Surface energy and mean nearest-neighbour distance of films with (11-20) faces

The following table contains calculated values of the surface energy and mean nearest-neighbour distance for 10 films with (11-20) faces. The calculations were carried out in MACE with MACE-MPA-0.

```
crystal           crystal structure    film  surface energy (J/m²)  mean nearest-neighbour distance (Å)
GaInTe2(11-20)                 R-3m   4.3 Å                    0.1                               2.8915
SnPbTeS(11-20)                  R3m   8.8 Å                    0.2                               2.7791
NiCuSb2(11-20)                P-3m1   6.1 Å                    0.7                               2.5513
Li2Si(11-20)                   R-3m   4.3 Å                    0.6                               2.4441
MgZnSeS(11-20)                 P3m1   8.1 Å                    0.3                               2.3849
AlBSb2(11-20)                   R3m   8.1 Å                    0.4                               2.3546
GaInP2(11-20)                   R3m   7.9 Å                    0.5                               2.3257
Al4GaP5(11-20)                  R3m   5.8 Å                    0.8                               2.3238
WN(11-20)                   WC type   4.3 Å                    2.3                               2.0320
La2ScAlO6(11-20)                R-3  11.1 Å                    1.0                               2.0141
```

Of the crystals listed, WN(11-20) has the highest surface energy, at 2.3 J/m², and GaInTe2(11-20) the lowest, at 0.1 J/m². A larger mean nearest-neighbour distance tends to go with a lower surface energy in this table.

NiCuSb2(11-20) and AlBSb2(11-20) run against this tendency. Although NiCuSb2(11-20) has the larger mean nearest-neighbour distance (2.5513 Å, compared with 2.3546 Å for AlBSb2(11-20)), its surface energy of 0.7 J/m² is higher than the 0.4 J/m² of AlBSb2(11-20). The mean nearest-neighbour distance is nearly the same for WN(11-20) and La2ScAlO6(11-20), at 2.0320 Å and 2.0141 Å. Their surface energy, however, is 2.3 J/m² and 1.0 J/m².